Calculated density, net spin moment per atom and volume per atom for 18 crystals that contain iron (PBE, VASP). The column of mean atomic mass was worked out from the formulae, not calculated.

```
crystal      structure  density (g/cm³)  net moment per atom (μB)  volume per atom (Å³)  mean atomic mass (u)
LiFeF4        I4_1/amd             3.27                      0.83                 11.76                 23.13
FeBC            P6_3mc             5.44                      0.88                  8.01                 26.22
CrFeO3             R-3             5.17                      0.40                 10.02                 31.17
Y2AlFeO6         Fm-3m             5.74                      0.10                 10.33                 35.66
Sr2MnFeO6       P4/mmm             5.56                      0.67                 11.42                 38.20
Cs2LiFeF6        P-3m1             4.03                      0.50                 18.24                 44.26
YFe2B2          I4/mmm             6.01                      0.26                 12.28                 44.44
Ta2Fe4O9         P-3c1             7.18                      1.07                 11.25                 48.62
ZrFe2PbO6           R3             6.84                      0.00                 12.29                 50.61
Fe3Co           P4/mmm             8.16                      2.32                 11.52                 56.62
FeNi2             Cmcm             8.58                      1.33                 11.18                 57.74
FeCo2Ni          P-6m2             8.69                      1.62                 11.10                 58.10
FeCo3Ni3Ru       P-4m2             9.26                      1.28                 11.42                 63.72
FeAgP            P-62m             7.19                      0.89                 14.99                 64.90
Mn3Fe4Pt        P4/mmm            10.03                      1.86                 12.07                 72.91
Fe2Ni3Au3        P-4m2            13.07                      1.02                 13.95                109.83
Fe3CoAg4Pt4       Pmm2            13.10                      1.06                 15.20                119.86
FeNiPt2            R3m            15.16                      0.99                 13.82                126.17
```

There is a general tendency here for a higher mean atomic mass to go with a higher density. Cs2LiFeF6 goes against this: its mean atomic mass is higher than that of FeBC (44.26 u against 26.22 u), yet its density of 4.03 g/cm³ is lower than the 5.44 g/cm³ of FeBC. Density is mean atomic mass over volume per atom. The atoms of Cs2LiFeF6 are heavier than those of FeBC, but they occupy 18.24 Å³ each against 8.01 Å³, and that is why Cs2LiFeF6 comes out less dense. FeAgP and FeNi2 likewise break the pattern. Although the mean atomic mass of FeAgP is higher (64.90 u against 57.74 u), its density is lower (7.19 g/cm³ against 8.58 g/cm³). FeAgP is the less dense of the two even though its atoms are heavier. The reason is that they take up more room: 14.99 Å³ per atom against 11.18 Å³ for FeNi2. Of all entries, FeNiPt2 shows the highest density (15.16 g/cm³) and LiFeF4 the lowest (3.27 g/cm³). The 3 crystals that contain platinum have a mean density of 12.76 g/cm³, the others one of 6.95 g/cm³.

Calculations of this kind say nothing about whether each crystal can actually be made, and some of them are known only on paper.